# Calculated mean nearest-neighbour distance and surface energy of films that contain tantalum

This table collects MACE-MPA-0 results for the mean nearest-neighbour distance and surface energy of 11 films that contain tantalum. I performed the calculations with MACE 0.3.16.

```
crystal           crystal structure    film  mean nearest-neighbour distance (Å)  surface energy (J/m²)
Li2TaNbO6(11-20)                R-3   5.2 Å                                1.889                    0.8
LuTaO4(010)                    C2/c  10.9 Å                                1.942                    1.3
HfTa2O6(11-20)                P-3m1   3.6 Å                                1.963                    0.8
Ta2VCN2(010)                   Amm2   9.0 Å                                1.973                    2.7
TaC(001)                  rock salt   6.7 Å                                2.171                    2.0
TaP4(101)                    P4/mmm  10.8 Å                                2.256                    0.9
TiTaCo2Si2(100)              Pmn2_1   7.3 Å                                2.366                    2.8
TaWMo(11-20)                   P3m1   4.5 Å                                2.616                    2.8
TaMo2(110)                     Fmmm   6.6 Å                                2.640                    3.2
Ta2Mo3(010)                    Fmmm   6.9 Å                                2.734                    2.6
TaMo(010)                      Cmmm  11.6 Å                                2.748                    2.7
```

TaMo(010) shows the largest mean nearest-neighbour distance in the table, 2.748 Å, while Li2TaNbO6(11-20) shows the smallest, 1.889 Å. A higher surface energy mostly goes along with a larger mean nearest-neighbour distance in this set. An exception: TiTaCo2Si2(100) has a higher surface energy than Ta2Mo3(010) (2.8 J/m² against 2.6 J/m²), yet its mean nearest-neighbour distance of 2.366 Å is smaller than the 2.734 Å of Ta2Mo3(010). Ta2VCN2(010) and TaP4(101) form a further counterexample. Here Ta2VCN2(010) has the higher surface energy, 2.7 J/m² compared with 0.9 J/m² for TaP4(101), whereas its mean nearest-neighbour distance, 1.973 Å, is smaller than the 2.256 Å found for TaP4(101).